## Values of minimum optical phonon frequency and elastic constant C12 in crystals that contain aluminium

The table lists the minimum optical phonon frequency and elastic constant C12 of 7 crystals that contain aluminium. All values come from calculations with PET-OMat-S in UPET 0.3.1.

```
crystal	structure	min. optical phonon at Γ (cm⁻¹)	C12 (GPa)
Al2Ga3InN6	R3	129.02	107
Ti2AlMoC2	P6_3mc	69.68	85
Al6Ni2CuPt	P3m1	82.77	85
YAl4N5	R-3m	105.32	127
Sc2AlN3	I4/mmm	42.32	52
Al10CuW	R-3	51.14	78
Al2In5As3P4	R3m	28.19	37
```

The table places Al2Ga3InN6 at the top in minimum optical phonon frequency with 129.02 cm⁻¹ and Al2In5As3P4 at the bottom with 28.19 cm⁻¹. The minimum optical phonon frequency and the elastic constant C12 mostly rise together: a higher minimum optical phonon frequency usually comes with a higher elastic constant C12. Against the trend, the elastic constant C12 of Al2Ga3InN6 is lower than that of YAl4N5, 107 GPa against 127 GPa, although its minimum optical phonon frequency is higher, 129.02 cm⁻¹ against 105.32 cm⁻¹.